Minimum optical phonon frequency and mean nearest-neighbour distance of crystals of space group Cm

Using SevenNet with SevenNet-0, we computed the minimum optical phonon frequency and mean nearest-neighbour distance of 9 crystals of space group Cm. The table summarizes the results.

| crystal | min. optical phonon at Γ (cm⁻¹) | mean nearest-neighbour distance (Å) |
|---|---|---|
| Zn3In2GeO8 | 76 | 1.9764 |
| Hf8C3N3 | 73 | 2.2506 |
| HfTa5Si3C3 | 72 | 2.2740 |
| In6PN5 | 43 | 2.2219 |
| Si3GeSn6 | 39 | 2.5881 |
| MnCdSeS | 34 | 2.5087 |
| In3Cu5O4 | −26 | 1.9480 |
| Pt8Si7Ge | −28 | 2.4338 |
| YAl2InO6 | −111 | 1.9619 |

Within this set, mean nearest-neighbour distance and minimum optical phonon frequency appear unrelated. In this set, the mean nearest-neighbour distance is largest for Si3GeSn6 (2.5881 Å) and smallest for In3Cu5O4 (1.9480 Å). For In3Cu5O4 and YAl2InO6, the mean nearest-neighbour distance barely differs (1.9480 Å, 1.9619 Å), while the minimum optical phonon frequency does (−26 cm⁻¹, −111 cm⁻¹). In the phonon frequencies listed here, a negative value marks an imaginary mode. Such a mode means the structure is not stable as given.